Results for point defects in crystals that contain tin: change in volume per atom and distance to the site's neighbours

The change in volume per atom and distance to the site's neighbours in this table rest on calculations with PBE in CP2K and cover 8 point defects in crystals that contain tin.

| crystal | crystal structure | defect | change in volume (%) | mean distance to neighbours (Å) |
|---|---|---|---|---|
| SnPbSeS | R3m | In-doped, cell of 28 atoms | -1.607 | 3.025 |
| SnTe | I4/mmm | Pb-doped, +1% biaxial strain in the (001) plane, cell of 32 atoms | 0.179 | 3.224 |
| GeSn3Te4 | Cm | 12.5% As, +1.2% biaxial strain in the (10-10) plane | -2.413 | 3.020 |
| SnPb2Se3 | P-3m1 | I-doped, cell of 24 atoms | 2.528 | 3.321 |
| Si3Ge4Sn | Cm | 6.25% C | -3.955 | 2.117 |
| Si2Ge3Sn5 | Cm | 16.7% Al | 0.040 | 2.601 |
| Ir5Sn7 | I4mm | 4.76% Sb | 0.144 | 3.055 |
| SiSn | R3m | 6.67% Ga | 0.137 | 2.622 |

No crystal here exceeds I-doped SnPb2Se3 in change in volume per atom (2.528 %), and none falls below Si3Ge4Sn with 6.25% C (-3.955 %). As a rule, the distance to the site's neighbours is larger where the change in volume per atom is larger, with some exceptions. One exception involves Si2Ge3Sn5 with 16.7% Al and GeSn3Te4 with 12.5% As. The change in volume per atom of Si2Ge3Sn5 with 16.7% Al (0.040 %) exceeds that of GeSn3Te4 with 12.5% As (-2.413 %), while its distance to the site's neighbours (2.601 Å) is smaller than that of GeSn3Te4 with 12.5% As (3.020 Å). The tendency fails for SiSn with 6.67% Ga and In-doped SnPbSeS too. Here SiSn with 6.67% Ga has the larger change in volume per atom, 0.137 % against -1.607 %, but its distance to the site's neighbours (2.622 Å) is smaller than that of In-doped SnPbSeS (3.025 Å). The 3 crystals that contain germanium have a mean change in volume per atom of -2.109 %, the others a mean of 0.276 %.